The effective hole mass, band gap and effective electron mass of 10 crystals of four elements were calculated with vdW-DF-C09, using SIESTA 5.4.2, and are given in the table. Structures were relaxed beforehand with PBE. The mean atomic mass column comes from the formula, not from the calculations.

| crystal | hole mass (mₑ) | mean atomic mass (u) | band gap (eV) | electron mass (mₑ) |
|---|---|---|---|---|
| Al5GaInAs7 (Cm) | 0.188 | 60 | 1.133 | 0.08 |
| LaYSc2O6 (R32) | 0.821 | 41 | 3.926 | 0.85 |
| LaLu2YO6 (R32) | 0.876 | 67 | 3.385 | 0.51 |
| La2YSc3O9 (P-3m1) | 1.065 | 43 | 2.600 | 0.66 |
| Sr2ZrSnO6 (Amm2) | 1.348 | 48 | 2.094 | 0.30 |
| ZrSi4GeN8 (Pm) | 1.378 | 28 | 2.575 | 0.74 |
| SiGeSn2O8 (Pmmm) | 1.624 | 39 | 0.672 | 0.19 |
| KLiNb2O6 (R3) | 1.650 | 33 | 2.524 | 0.96 |
| CsLiNb2O6 (R3m) | 1.824 | 42 | 2.848 | 1.43 |
| NaLiNb2O6 (R3) | 2.901 | 31 | 3.119 | 1.51 |

Of all entries, NaLiNb2O6 has the largest effective hole mass, 2.901 mₑ, and Al5GaInAs7 the smallest effective hole mass, 0.188 mₑ. Effective hole mass tends to be larger where effective electron mass is larger. Compare LaYSc2O6 and SiGeSn2O8. LaYSc2O6 has a larger effective electron mass (0.85 mₑ vs 0.19 mₑ), but its effective hole mass is smaller: 0.821 mₑ vs 1.624 mₑ. Mean effective hole mass: 2.125 mₑ for the 3 crystals that contain niobium, 1.043 mₑ for the others.